Results of a calculation of volume per atom and effective electron mass for crystals that contain barium

In a series of VASP calculations with r2SCAN, the volume per atom and effective electron mass were determined for 14 crystals that contain barium, and the table summarizes the outcome.

```json
[
  {"crystal": "Ba2Ca2BiSbS", "structure": "I4mm", "volume per atom (Å³)": 36.08, "electron mass (mₑ)": 0.24},
  {"crystal": "BaTiS3", "structure": "P3m1", "volume per atom (Å³)": 23.74, "electron mass (mₑ)": 1.04},
  {"crystal": "BaSr2Nb2O8", "structure": "R3m", "volume per atom (Å³)": 16.39, "electron mass (mₑ)": 0.45},
  {"crystal": "Ba3Nb2SnO9", "structure": "P6_3/mmc", "volume per atom (Å³)": 16.31, "electron mass (mₑ)": 1.21},
  {"crystal": "Ba2LaSbO6", "structure": "R-3", "volume per atom (Å³)": 16.13, "electron mass (mₑ)": 0.66},
  {"crystal": "BaSrPt2O6", "structure": "P-6m2", "volume per atom (Å³)": 14.78, "electron mass (mₑ)": 0.94},
  {"crystal": "BaSr2Zr2SnO9", "structure": "Cmmm", "volume per atom (Å³)": 14.22, "electron mass (mₑ)": 0.88},
  {"crystal": "Ba2SrHf4SnO12", "structure": "I4/mmm", "volume per atom (Å³)": 14.13, "electron mass (mₑ)": 0.95},
  {"crystal": "BaSr2Hf4PbO12", "structure": "I4/mmm", "volume per atom (Å³)": 14.02, "electron mass (mₑ)": 0.80},
  {"crystal": "Ba2HfTiO6", "structure": "Amm2", "volume per atom (Å³)": 13.81, "electron mass (mₑ)": 2.89},
  {"crystal": "BaCaSn2O6", "structure": "Amm2", "volume per atom (Å³)": 13.64, "electron mass (mₑ)": 0.22},
  {"crystal": "Ba3ZrTi2O9", "structure": "Cmmm", "volume per atom (Å³)": 13.47, "electron mass (mₑ)": 0.69},
  {"crystal": "BaSrMn2O6", "structure": "P-3m1", "volume per atom (Å³)": 13.15, "electron mass (mₑ)": 0.95},
  {"crystal": "BaTiAl2O6", "structure": "P4/mmm", "volume per atom (Å³)": 10.27, "electron mass (mₑ)": 1.05}
]
```

At the upper end of the effective electron mass values stands Ba2HfTiO6 with 2.89 mₑ, and at the lower end stands BaCaSn2O6 with 0.22 mₑ. Across this table, the volume per atom and the effective electron mass show no clear relation to each other. The 3 crystals that contain hafnium have a mean effective electron mass of 1.55 mₑ, while the remaining crystals average 0.76 mₑ.